Table contents: lattice parameter a, density, band gap and formation energy of 6 crystals of space group P4/mbm that contain iodine, from PBEsol calculations performed with VASP.

```
crystal   a (Å)  density (g/cm³)  band gap (eV)  formation energy (eV/atom)
NaScI2N2   8.08             3.41          0.000                      -0.926
CsGeI3     8.26             4.85          0.304                      -1.017
KScI2N2    8.25             3.40          0.000                      -1.029
CsPbI3     8.60             5.08          1.324                      -1.182
Cs2IF      8.71             4.34          3.163                      -2.121
Cs4IClF2   8.37             4.28          3.873                      -2.185
```

Crystals with a larger band gap tend to have a larger lattice parameter a. For Cs4IClF2 and CsPbI3 the trend does not hold: Cs4IClF2 has the larger band gap (3.873 eV, 1.324 eV for CsPbI3), and its lattice parameter a of 8.37 Å is smaller than the 8.60 Å of CsPbI3.